## Computed minimum direct gaps across crystals of four elements

Listed below are the minimum direct gaps of 11 crystals of four elements. The numbers come from calculations with PBE as the method and GPAW as the code. Structural relaxation was not part of these runs. It had been done before, with PBEsol. Mean atomic masses were worked out from the formulas and do not depend on the method of calculation.

```
crystal              mean atomic mass (u)  minimum direct gap (eV)
B6Sb2AsP3 (Pm)                         40                      0.6
Li4ScNbN4 (P2/m)                       22                      1.0
Cs2SeI3Br3 (R3m)                      107                      1.3
YGa2BN4 (Cm)                           37                      1.5
Ba3HfTi2O9 (P4/mmm)                    55                      2.0
Li2AlInSe4 (I-4)                       59                      2.3
PbSbAsO6 (P312)                        56                      2.3
Sr2ZrTiO6 (P4mm)                       41                      2.7
Y2Si3N4O3 (P-42_1m)                    31                      3.5
WGePbO6 (P2)                           62                      3.7
Y2HfGeO7 (Cm)                          49                      4.5
```

Between the mean atomic mass and the minimum direct gap, no consistent trend can be seen here. Of all crystals in the table, Y2HfGeO7 has the largest minimum direct gap, at 4.5 eV, and B6Sb2AsP3 the smallest, at 0.6 eV. The calculations describe each crystal as given, but they do not tell whether all of them can be made. Some of them exist only on paper.